The table below lists the shear modulus, elastic constant C33 and mean nearest-neighbour distance of 17 crystals that contain arsenic, as I calculated them with MACE-MPA-0 in MACE.

| crystal | structure | shear modulus (GPa) | C33 (GPa) | mean nearest-neighbour distance (Å) |
|---|---|---|---|---|
| SrNbAsO6 | P312 | 40.10 | 111.4 | 1.9643 |
| Sr2Au2AsP | P-6m2 | 31.79 | 74.9 | 2.8084 |
| Li4GaIn2As | R-3m | 11.67 | 68.5 | 2.7652 |
| CaCoNiAs2 | I-4m2 | 32.49 | 90.0 | 2.5032 |
| Al7As3P4 | R3m | 39.88 | 166.0 | 2.4074 |
| ThCo2As2 | P4/nmm | 61.20 | 233.8 | 2.5208 |
| Al5As4P | I-4 | 37.58 | 120.9 | 2.4289 |
| AlGa2AsP2 | I-4m2 | 41.58 | 119.6 | 2.4022 |
| In7As2P5 | R3m | 25.94 | 112.9 | 2.5999 |
| Cd2AsI | R-3m | 6.09 | 59.7 | 2.9283 |
| ZnSnAsP | R3m | 22.32 | 66.6 | 2.4914 |
| CdAs2O6 | P-31m | 59.96 | 168.9 | 1.9211 |
| FeNi2AsO6 | R3 | 90.12 | 325.0 | 1.9248 |
| Hf5As4C | R-3m | 73.57 | 195.7 | 2.5827 |
| LiCrAsCl | P3m1 | 18.47 | 72.3 | 2.5124 |
| Cd2BiAsTe6 | P31m | 6.40 | 21.6 | 2.8759 |
| Al4Ga4AsP3N4 | R3m | 39.76 | 194.7 | 2.0552 |

No crystal here has an elastic constant C33 above that of FeNi2AsO6 (325.0 GPa) or below that of Cd2BiAsTe6 (21.6 GPa). I find that a higher elastic constant C33 usually goes with a higher shear modulus here. One deviation concerns Al5As4P and SrNbAsO6: with 120.9 GPa against 111.4 GPa, Al5As4P has the higher elastic constant C33, yet its shear modulus, 37.58 GPa, is lower than the 40.10 GPa of SrNbAsO6. Al4Ga4AsP3N4 and AlGa2AsP2 also go against the tendency: Al4Ga4AsP3N4 has the higher elastic constant C33 (194.7 GPa against 119.6 GPa), yet its shear modulus is lower than that of AlGa2AsP2 (39.76 GPa against 41.58 GPa). Not all of the crystals here are known to be makeable, and calculations of this kind do not decide it. Some exist only on paper.